# The maximum atomic spin moments of crystals that contain zinc

The table below gives the maximum atomic spin moments of 10 crystals that contain zinc, calculated with WC in FLEUR. The crystal structures were relaxed beforehand with a different method, PBEsol. One column is not a result of the calculations at all: the mean atomic mass is given by the formula.

```
crystal               max. spin moment of an atom (μB)  mean atomic mass (u)
ZnFe2Pd (P4/mmm)                                  2.63                    71
MnZn2Al2Ni3 (P4mm)                                2.46                    52
MnZn2Al2Ni3 (P4/mmm)                              2.81                    52
V2Zn3Al3 (C222)                                   0.00                    47
Mn6ZnSnC2 (P4/mmm)                                1.60                    54
EuZn2BiP (P3m1)                                   6.74                   105
ZnFeCuMo (P4mm)                                   2.44                    70
LaZn2Fe (P4/mmm)                                  2.35                    81
MnZn (CsCl type)                                  2.77                    60
ZnNiPt2 (P4/mmm)                                  0.00                   129
```

If you look for a link between mean atomic mass and maximum atomic spin moment in these data, you will not find a clear one.